Results for crystals that contain vanadium: densities of states near the Fermi level

The table lists the densities of states near the Fermi level of 14 crystals that contain vanadium, calculated with PBEsol in Quantum ESPRESSO 7.5. The crystal structures had been relaxed beforehand with PBE. Unlike the other values, the mean atomic mass was not calculated but taken from the formula.

```
crystal             DOS within 0.2 eV of the Fermi level (states/eV per atom)  mean atomic mass (u)
VReSi4 (C2/m)                                                           0.159                 58.25
Sr2NbVO6 (P4/mmm)                                                       0.305                 41.51
TiVSi4 (F222)                                                           0.336                 35.19
VW4 (Fmmm)                                                              0.461                157.26
Li2VSe2 (P-4m2)                                                         0.463                 44.55
HfVWC3 (P3m1)                                                           0.467                 74.88
V2S5 (Cmmm)                                                             0.534                 37.45
NbVC (P3m1)                                                             0.585                 51.95
Zr2VN3 (P-6m2)                                                          0.625                 45.90
TaVS5 (Pm)                                                              0.642                 56.03
V2S5 (I4/mmm)                                                           0.672                 37.45
VMnN (I-4m2)                                                            0.694                 39.96
YVCoAu (Amm2)                                                           0.708                 98.94
La3V3Tl2C2 (P-4m2)                                                      0.825                100.23
```

For the crystals listed, the mean atomic mass shows no clear dependence on the density of states near the Fermi level. For La3V3Tl2C2, a density of states near the Fermi level of 0.825 states/eV per atom is obtained, the highest in the table. The lowest, 0.159 states/eV per atom, is obtained for VReSi4.